# Data on elastic constant C12 and density for crystals that contain fluorine

Using SIESTA with PBE+U, we calculated the elastic constant C12 and density of 12 crystals that contain fluorine, and the results are collected in the table.

```
crystal           structure  C12 (GPa)  density (g/cm³)
K2LiFeF6              P-3m1       15.2            2.826
Na2LiFeF6             P-3m1       15.4            2.834
CsMnF3     cubic perovskite       44.9            4.873
CsCdF3     cubic perovskite       39.2            5.452
TiNiF6                Fm-3m       22.1            3.025
ZrZnF6                Fm-3m       34.1            3.372
HfNF           half-Heusler      123.3           10.068
Cs2LiFeF6             P-3m1       20.2            4.078
LiTl2FeF6             P-3m1       20.4            5.968
HfNiF6                Fm-3m       24.5            4.413
CsCaF3     cubic perovskite       26.4            4.060
CsMgF3     cubic perovskite       44.5            4.669
```

- Density and elastic constant C12 tend to rise together here: where the density is higher, the elastic constant C12 is usually higher too.
- Consider LiTl2FeF6 and ZrZnF6. Although the density of LiTl2FeF6 is higher (5.968 g/cm³ against 3.372 g/cm³), its elastic constant C12 is lower: 20.4 GPa against 34.1 GPa.
- The 4 crystals that contain iron have a mean elastic constant C12 of 17.8 GPa, the others one of 44.9 GPa.
- At 123.3 GPa, the elastic constant C12 of HfNF is the highest listed. K2LiFeF6 sits at the other end with 15.2 GPa.